Calculations with r2SCAN in GPAW 26.7.0 gave the formation energy, mean nearest-neighbour distance and band gap shown here for 10 crystals of four elements.

```
crystal      structure  formation energy (eV/atom)  mean nearest-neighbour distance (Å)  band gap (eV)
RbKTiCl6         F-43m                     -2.1021                                2.604            2.4
Na2ZnHgH6        Fm-3m                      0.0442                                1.994            0.0
TiGe4SnO12          C2                     -1.9932                                1.770            3.8
WMoSi3Ge          Amm2                     -0.2677                                2.604            0.0
W2Mo2Si5Ge3       Amm2                     -0.2168                                2.607            0.0
CdHg4Te4Se         I-4                     -0.3006                                2.766            0.0
TaCu3As2I2        Cmm2                     -0.1561                                2.467            0.7
K2MgC2O6          R-3m                     -2.0726                                1.624            4.9
TaAl5CuMo       P4/mmm                     -0.2738                                2.681            0.0
Ti4Pb2O9F2        C2/m                     -2.9508                                1.986            2.7
```

The mean nearest-neighbour distance is largest for CdHg4Te4Se (2.766 Å) and smallest for K2MgC2O6 (1.624 Å). The table shows a tendency for the mean nearest-neighbour distance to be smaller in crystals whose band gap is larger. Against the trend, RbKTiCl6, although its band gap (2.4 eV) is larger than that of Na2ZnHgH6 (0.0 eV), has a mean nearest-neighbour distance of 2.604 Å, which is larger than the 1.994 Å of Na2ZnHgH6.

Not all of the crystals listed are necessarily obtainable, and calculations of this kind cannot decide this. Some exist only on paper.